Below are LAK values of band gap, electron affinity, ionisation energy and mean nearest-neighbour distance for 10 single layers, all calculated with VASP 6.6.1.

```
crystal     band gap (eV)  electron affinity (eV)  ionisation energy (eV)  mean nearest-neighbour distance (Å)
Sc2Pb2S5            1.283                   5.485                    6.77                                2.744
CoBr2               1.762                   5.095                    6.86                                2.625
Sc2Ge2S5            1.574                   4.776                    6.35                                2.633
Pt2SnTe4S2          1.371                   4.191                    5.56                                2.580
GeS2                2.122                   4.037                    6.16                                2.247
InTe                1.626                   3.946                    5.57                                2.887
GaTe                1.727                   3.727                    5.45                                2.619
AlTe                1.840                   3.107                    4.95                                2.631
GaN                 2.523                   2.983                    5.51                                1.856
BN                  5.059                   0.986                    6.05                                1.448
```

Across the table, a higher ionisation energy and a larger electron affinity generally occur together. BN runs against this trend: its ionisation energy is higher than that of GaTe (6.05 eV against 5.45 eV), yet its electron affinity is smaller (0.986 eV against 3.727 eV). Grouping the crystals by whether they contain tellurium gives a mean ionisation energy of 5.38 eV for the 4 that do and 6.28 eV for the others.